## Computed values of mean nearest-neighbour distance and surface energy for films that contain germanium

In the table that follows, 8 films that contain germanium are listed together with their mean nearest-neighbour distance and surface energy, as calculated with rigid-ion Morse in LAMMPS 22 Jul 2025.

| crystal | crystal structure | film | mean nearest-neighbour distance (Å) | surface energy (J/m²) |
|---|---|---|---|---|
| GeO2(100) | rutile | 4.4 Å | 1.76 | 2.054 |
| ZnGeO3(10-11) | R-3 | 4.1 Å | 1.87 | 1.221 |
| Al4GeO8(001) | C2/m | 7.6 Å | 1.75 | 2.210 |
| SiGeO4(100) | Cmmm | 15.3 Å | 1.79 | 2.002 |
| TiGeO4(100) | Imm2 | 3.7 Å | 1.73 | 0.721 |
| MgGeO3(100) | C2/m | 6.2 Å | 1.79 | 0.685 |
| GeSnO4(100) | Cmmm | 13.1 Å | 1.89 | 2.103 |
| ZrGeO4(010) | Cmmm | 10.0 Å | 1.92 | 2.192 |

The highest surface energy in the table is found for Al4GeO8(001) (2.210 J/m²), and the lowest surface energy for MgGeO3(100) (0.685 J/m²). Within this set of crystals, the mean nearest-neighbour distance shows no evident dependence on the surface energy.